### Calculated maximum shift of a host atom, defect formation energy and density of states near the Fermi level of point defects in crystals that contain molybdenum

The table collects calculated maximum shift of a host atom, defect formation energy and density of states near the Fermi level for 8 point defects in crystals that contain molybdenum. The method was PBEsol, and the program VASP 6.6.1.

```json
[
  {"crystal": "NbWMo", "crystal structure": "P3m1", "defect": "Nb-on-W antisite, cell of 27 atoms", "max. shift of a host atom (Å)": 0.019, "defect formation energy (eV)": -0.044, "DOS within 0.4 eV of the Fermi level (states/eV per atom)": 0.516},
  {"crystal": "TaNbAl12Mo2", "crystal structure": "Pmmm", "defect": "Al vacancy (site 1 of 6), cell of 31 atoms", "max. shift of a host atom (Å)": 0.068, "defect formation energy (eV)": 0.469, "DOS within 0.4 eV of the Fermi level (states/eV per atom)": 0.227},
  {"crystal": "TiNb2MoN4", "crystal structure": "P2/m", "defect": "H interstitial, cell of 33 atoms", "max. shift of a host atom (Å)": 0.090, "defect formation energy (eV)": 1.290, "DOS within 0.4 eV of the Fermi level (states/eV per atom)": 0.330},
  {"crystal": "GaMo2C", "crystal structure": "P6_3/mmc", "defect": "Mo vacancy, cell of 31 atoms", "max. shift of a host atom (Å)": 0.102, "defect formation energy (eV)": 1.397, "DOS within 0.4 eV of the Fermi level (states/eV per atom)": 0.533},
  {"crystal": "NiMoP2", "crystal structure": "P-3m1", "defect": "P-on-Mo antisite, +0.8% biaxial strain in the (0001) plane, cell of 36 atoms", "max. shift of a host atom (Å)": 0.131, "defect formation energy (eV)": 2.834, "DOS within 0.4 eV of the Fermi level (states/eV per atom)": 0.364},
  {"crystal": "MoN", "crystal structure": "P6_3/mmc", "defect": "N interstitial, cell of 33 atoms", "max. shift of a host atom (Å)": 0.775, "defect formation energy (eV)": 3.023, "DOS within 0.4 eV of the Fermi level (states/eV per atom)": 0.375},
  {"crystal": "TaMoCN", "crystal structure": "P3m1", "defect": "N interstitial, cell of 33 atoms", "max. shift of a host atom (Å)": 0.441, "defect formation energy (eV)": 3.682, "DOS within 0.4 eV of the Fermi level (states/eV per atom)": 0.326},
  {"crystal": "MoP", "crystal structure": "WC type", "defect": "Mo interstitial, cell of 37 atoms", "max. shift of a host atom (Å)": 1.997, "defect formation energy (eV)": 9.121, "DOS within 0.4 eV of the Fermi level (states/eV per atom)": 0.424}
]
```

Crystals with a higher defect formation energy mostly have a larger maximum shift of a host atom as well. Not every pair fits, however. For the N interstitial in TaMoCN and the N interstitial in MoN the defect formation energy is 3.682 eV and 3.023 eV, and the maximum shift of a host atom is 0.441 Å and 0.775 Å, so the higher defect formation energy here goes with the smaller maximum shift of a host atom. Of all the crystals listed, the Mo interstitial in MoP has the largest maximum shift of a host atom (1.997 Å) and the Nb-on-W antisite in NbWMo the smallest (0.019 Å). The 3 crystals that contain niobium have a mean maximum shift of a host atom of 0.059 Å, the others one of 0.689 Å. Each defect is taken to be neutral, and its energy is calculated for atoms exchanged with the pure elements.